Table of maximum atomic spin moment and density of states near the Fermi level for films that contain titanium

Listed below are 10 films that contain titanium with their maximum atomic spin moment and density of states near the Fermi level. These are calculated values, obtained with r2SCAN in the unnamed code. For the structures themselves, I relied on an earlier relaxation with PBE.

| crystal | crystal structure | film | max. spin moment of an atom (μB) | DOS within 0.2 eV of the Fermi level (states/eV per atom) |
|---|---|---|---|---|
| TiFeB2(100) | Pmn2_1 | 7.5 Å | 2.0 | 0.499 |
| ZrTi3VN5(110) | I4mm | 6.5 Å | 1.4 | 0.343 |
| TiAl2CoPt2(010) | Amm2 | 3.9 Å | 1.2 | 0.748 |
| Ti2AlPt(110) | – | 8 Å, Pt at the surface | 1.1 | 0.835 |
| TiAgGe(10-10) | – | 12 Å, Ag at the surface | 1.0 | 0.440 |
| Ti3TlAg2Ge3(10-10) | – | 12 Å, Tl at the surface | 0.9 | 0.533 |
| ZrHf2TiSi4(010) | – | 11 Å, Ti at the surface | 0.8 | 0.481 |
| Ti3ZnAg2Ge3(10-10) | – | 12 Å, Zn at the surface | 0.7 | 0.497 |
| TiNbO4(100) | I-4m2 | 5.9 Å | 0.2 | 0.192 |
| TiWCN(11-20) | P3m1 | 4.4 Å | 0.0 | 0.550 |

The maximum atomic spin moment is largest for TiFeB2(100) and smallest for TiWCN(11-20), at 2.0 μB and 0.0 μB. As far as this table shows, the maximum atomic spin moment gives no clear indication of the density of states near the Fermi level.